Calculated volume per atom, formation energy and density of crystals that contain chlorine

The table lists the volume per atom, formation energy and density of 13 crystals that contain chlorine, which we calculate with rev-vdW-DF2 in Quantum ESPRESSO. We take the mean atomic mass directly from the formula, not from the calculations.

| crystal | structure | volume per atom (Å³) | mean atomic mass (u) | formation energy (eV/atom) | density (g/cm³) |
|---|---|---|---|---|---|
| Sn4AsS2Cl | Pm | 26.1 | 81.2 | −0.4854 | 5.163 |
| YTaP2Cl2 | P-6m2 | 20.6 | 67.1 | −0.4229 | 5.423 |
| AlPd3Pb2Cl2 | Imm2 | 22.7 | 103.9 | −0.3768 | 7.619 |
| Pb3As4P2Cl4 | P3m1 | 26.9 | 86.5 | −0.1678 | 5.341 |
| SnPbCl4 | P2/m | 30.5 | 78.0 | −1.2003 | 4.247 |
| SrPbCl4 | P4/nmm | 27.1 | 72.8 | −1.8596 | 4.451 |
| LiCl | I4/mmm | 20.1 | 21.2 | −1.9352 | 1.748 |
| CdPbCl4 | P2/m | 28.0 | 76.9 | −1.2350 | 4.563 |
| Tl2ICl | Amm2 | 35.5 | 142.8 | −0.9631 | 6.674 |
| SnCl2 | Pnma | 26.1 | 63.2 | −1.1984 | 4.021 |
| PbCSNCl | P2_1/m | 20.7 | 60.1 | −0.3885 | 4.829 |
| Sr2Sn2As3Cl3 | Cm | 28.0 | 74.4 | −1.1429 | 4.409 |
| CdSnCl4 | C2/m | 27.3 | 62.2 | −1.1740 | 3.778 |

AlPd3Pb2Cl2 gives the highest density, 7.619 g/cm³. At the other end, LiCl gives 1.748 g/cm³. The table shows a tendency for the density to increase with the formation energy. A comparison of CdSnCl4 and SrPbCl4 runs against this tendency. CdSnCl4 has the higher formation energy of the two (−1.1740 eV/atom against −1.8596 eV/atom), while its density (3.778 g/cm³) is lower than that of SrPbCl4 (4.451 g/cm³).